The density of states near the Fermi level and formation energy of crystals of space group P-6m2 that contain nitrogen

Calculations with PBE+D3(BJ) in VASP give the density of states near the Fermi level and formation energy of 10 crystals of space group P-6m2 that contain nitrogen, collected in the table.

| crystal | DOS within 0.2 eV of the Fermi level (states/eV per atom) | formation energy (eV/atom) |
|---|---|---|
| WMoBr2N2 | 0.708 | 0.2272 |
| WMoN2F2 | 1.248 | -0.2044 |
| LiVNCl | 0.460 | -0.8595 |
| HgSiN2 | 0.453 | 1.1652 |
| TaMoN2Cl2 | 0.514 | -0.2831 |
| InB3N4 | 0.085 | 0.8221 |
| LiVBrN | 0.420 | -0.6669 |
| AlAsPN | 0.647 | 0.6189 |
| WMoN2Cl2 | 0.712 | 0.0978 |
| WMoI2N2 | 0.426 | 0.4209 |

HgSiN2 has the highest formation energy in the table at 1.1652 eV/atom, while LiVNCl has the lowest at -0.8595 eV/atom. No consistent trend connects the formation energy with the density of states near the Fermi level here. A mean formation energy of -0.3483 eV/atom is found for the 3 crystals that contain chlorine, against 0.3404 eV/atom for all others.